### Calculated Fermi velocities of crystals of two elements

Using AM05 in Elk, we obtain the Fermi velocities of 16 crystals of two elements. The table below lists the results. The calculations start from crystal structures relaxed with PBE. The column for mean atomic mass comes from the formula alone and not from the calculations.

| crystal | structure | mean Fermi velocity (×10⁵ m/s) | mean atomic mass (u) |
|---|---|---|---|
| AlPb | R-3m | 12.391 | 117 |
| RuSi2 | fluorite | 5.468 | 52 |
| ScB2 | P6/mmm | 6.029 | 22 |
| GaAs | rock salt | 9.277 | 72 |
| IrRu | WC type | 5.129 | 147 |
| Fe3Pt | Cu3Au type | 3.109 | 91 |
| GaAs | NiAs type | 8.583 | 72 |
| NiS | NiAs type | 3.333 | 45 |
| PtTe2 | CdI2 type | 5.272 | 150 |
| TaV | P2_1/m | 3.152 | 116 |
| CrN | rock salt | 2.185 | 33 |
| TiCu | P4/nmm | 3.639 | 56 |
| LaHg2 | P6/mmm | 5.084 | 180 |
| AlNi | CsCl type | 6.882 | 43 |
| NiCu3 | Pmmm | 4.827 | 62 |
| InP | rock salt | 7.206 | 73 |

We find no clear connection between the Fermi velocity and the mean atomic mass of these crystals. The Fermi velocity is highest for AlPb, at 12.391 ×10⁵ m/s, and lowest for CrN, at 2.185 ×10⁵ m/s.